Here are 8 crystals of space group C2/m that contain sulfur. We calculated their band gap and formation energy with r2SCAN, using GPAW 26.7.0. Everything is calculated except the mean atomic mass. That one you read off the formula.

```
crystal      band gap (eV)  formation energy (eV/atom)  mean atomic mass (u)
BiS2                 1.386                      -0.362                    91
KAu3S2               1.505                      -0.376                   116
BaAg2SnS4            0.000                      -0.756                    75
TaSN                 1.291                      -0.994                    76
Mg3Zn2Cd3S8          1.278                      -1.063                    50
ZrTi2SnS8            0.000                      -1.292                    47
ZrHfNb2S8            0.000                      -1.486                    59
Hf5S2N5              0.000                      -1.788                    86
```

Put the band gap next to the formation energy. Mostly, when one goes up, so does the other. But look at Mg3Zn2Cd3S8 and BaAg2SnS4. Mg3Zn2Cd3S8 has the larger band gap, 1.278 eV against 0.000 eV. Yet its formation energy is lower: -1.063 eV/atom against -0.756 eV/atom.